**Data set of crystals of three elements with minimum direct gaps**

Listed below are the minimum direct gaps of 13 crystals of three elements, as calculated with PBE+D2 in Quantum ESPRESSO. All structures were first relaxed with r2SCAN, and these relaxed structures were used here. Of the listed quantities, only the mean atomic mass is not a calculated result, since the formula fixes it.

| crystal | structure | minimum direct gap (eV) | mean atomic mass (u) |
|---|---|---|---|
| In2BN3 | P6_3mc | 0.4 | 47 |
| TiRuO3 | R3c | 0.5 | 39 |
| NaSnN | P6_3mc | 1.3 | 52 |
| SiSn3O8 | C2/m | 1.4 | 43 |
| Al2InN3 | Cmc2_1 | 1.6 | 35 |
| LiSnN | P6_3mc | 1.8 | 47 |
| Li4HN | I4_1/a | 2.4 | 7 |
| SiGe3O8 | C2/m | 2.4 | 31 |
| Sc2BN3 | P6_3mc | 2.5 | 24 |
| V2CdO6 | C2/m | 2.6 | 34 |
| SiGe5N8 | Pm | 2.6 | 36 |
| YAlO3 | R32 | 4.3 | 33 |
| Al2BN3 | P6_3mc | 4.6 | 18 |

As a tendency, minimum direct gap drops as mean atomic mass grows. Entries with a higher mean atomic mass generally show a smaller minimum direct gap. Not every pair follows this. YAlO3 has a higher mean atomic mass than Li4HN, 33 u against 7 u, yet its minimum direct gap is larger: 4.3 eV against 2.4 eV. The 3 crystals that contain aluminium have a mean minimum direct gap of 3.5 eV. For the others, the mean is 1.8 eV. At the top end of the minimum direct gap range stands Al2BN3 with 4.6 eV. The bottom end is In2BN3 with 0.4 eV.